## Calculated phonon-limited resistivity at 300 K and density for a set of crystals of space group P4/nmm

Below are 10 crystals of space group P4/nmm with their phonon-limited resistivity at 300 K and density. The values were calculated with PBEsol, using the unnamed plane-wave code.

```
crystal  resistivity from phonons at 300 K (μΩ cm)  density (g/cm³)
YTiGa                                        94.94            5.457
CaNiBN                                       40.38            4.481
TiCd                                         22.45            7.318
Nb2Pd                                        21.41            9.751
HfTiC2                                       20.36            9.327
ZrCu                                         16.90            7.631
TiTaC2                                       16.09           10.015
ZrAu                                         13.83           12.377
Zr2CN                                        13.48            7.049
PtRh                                          7.52           17.334
```

Crystals with a higher density mostly have a lower phonon-limited resistivity at 300 K, though not without exceptions. Compare Nb2Pd with Zr2CN: density 9.751 g/cm³ against 7.049 g/cm³, phonon-limited resistivity at 300 K 21.41 μΩ cm against 13.48 μΩ cm. The density of Nb2Pd is higher, and still its phonon-limited resistivity at 300 K is higher. The phonon-limited resistivity at 300 K is highest for YTiGa (94.94 μΩ cm) and lowest for PtRh (7.52 μΩ cm).